## Transverse speed of sound, mean nearest-neighbour distance, Poisson's ratio and elastic constant C44 for crystals that contain aluminium

This table holds 9 crystals that contain aluminium. Its columns give the transverse speed of sound, mean nearest-neighbour distance, Poisson's ratio and elastic constant C44. All values came from MACE-MPA-0+D3(BJ) calculations in MACE 0.3.16. Not all of these crystals are known to be makeable. Some exist only as calculations.

```
crystal     structure  transverse speed of sound (km/s)  mean nearest-neighbour distance (Å)  Poisson's ratio  C44 (GPa)
LuScAl2O6          R3                              3.97                                1.925           0.2453      102.7
LuAlGa2O6          R3                              3.45                                1.938           0.3042       81.1
LaAlO3           R-3c                              4.05                                2.025           0.2697      108.7
Al2CuAgSe4        I-4                              1.93                                2.429           0.3704       24.8
AlGaAu2O4        R-3m                              2.51                                2.007           0.3294       36.1
YAlGa2O6           R3                              3.72                                1.950           0.3021       72.4
LiAlCd2Te4      I-42m                              1.53                                2.688           0.3449       18.8
AlGa2AsP2        P3m1                              3.20                                2.368           0.2986       35.6
GaAlP2           P3m1                              3.64                                2.362           0.3003       35.1
```

Poisson's ratio and transverse speed of sound tended to move in opposite directions. A higher Poisson's ratio usually came with a lower transverse speed of sound. An exception appeared with YAlGa2O6. Its Poisson's ratio of 0.3021 exceeded the 0.2986 of AlGa2AsP2. Its transverse speed of sound of 3.72 km/s was nonetheless higher than that of AlGa2AsP2, which was 3.20 km/s.